## Computed maximum shift of a host atom and density of states near the Fermi level for point defects in crystals that contain carbon

For this numerical experiment the maximum shift of a host atom and density of states near the Fermi level of 11 point defects in crystals that contain carbon were calculated with r2SCAN, using VASP 6.6.1, and the results are collected in the following table.

| crystal | crystal structure | defect | max. shift of a host atom (Å) | DOS within 0.4 eV of the Fermi level (states/eV per atom) |
|---|---|---|---|---|
| W2MoC3 | P-6m2 | W-on-Mo antisite, cell of 24 atoms | 0.005 | 0.157 |
| TiAlWC | P-6m2 | W-on-Ti antisite, cell of 32 atoms | 0.021 | 0.444 |
| TiNbC2 | P4/mmm | Ti-on-Nb antisite, cell of 32 atoms | 0.022 | 0.276 |
| HfTaCN | R3m | N vacancy, cell of 27 atoms | 0.042 | 0.312 |
| Zr6CN5 | P-3m1 | N vacancy (site 3 of 3), cell of 35 atoms | 0.061 | 0.284 |
| Zr2TaC3 | P-3m1 | Zr vacancy, cell of 23 atoms | 0.088 | 0.268 |
| Si2GeSnC2 | Cm | Sn-on-Ge antisite, cell of 36 atoms | 0.139 | 0.079 |
| Ge2PbC3 | P3m1 | Ge vacancy (site 1 of 2), cell of 23 atoms | 0.271 | 0.131 |
| Hf4BC3 | Pm-3m | Hf interstitial, cell of 33 atoms | 0.548 | 0.150 |
| Si11C | Pm | Si vacancy (site 8 of 11), cell of 23 atoms | 0.706 | 0.055 |
| Si4GeSnC4 | P3m1 | C vacancy (site 3 of 4), cell of 29 atoms | 1.039 | 0.104 |

The maximum shift of a host atom and the density of states near the Fermi level broadly move in opposite directions, so that crystals whose maximum shift of a host atom is larger usually have a lower density of states near the Fermi level. One pair that departs from this trend is the N vacancy in HfTaCN and the W-on-Mo antisite in W2MoC3. Although the maximum shift of a host atom of the N vacancy in HfTaCN is larger (0.042 Å compared with 0.005 Å), its density of states near the Fermi level of 0.312 states/eV per atom is higher than the 0.157 states/eV per atom found for the W-on-Mo antisite in W2MoC3.

At the upper end of the density of states near the Fermi level values stands the W-on-Ti antisite in TiAlWC with 0.444 states/eV per atom, and at the lower end stands the Si vacancy in Si11C with 0.055 states/eV per atom. Averaged over the 3 crystals that contain silicon, the density of states near the Fermi level comes to 0.079 states/eV per atom, compared with 0.253 states/eV per atom for the others.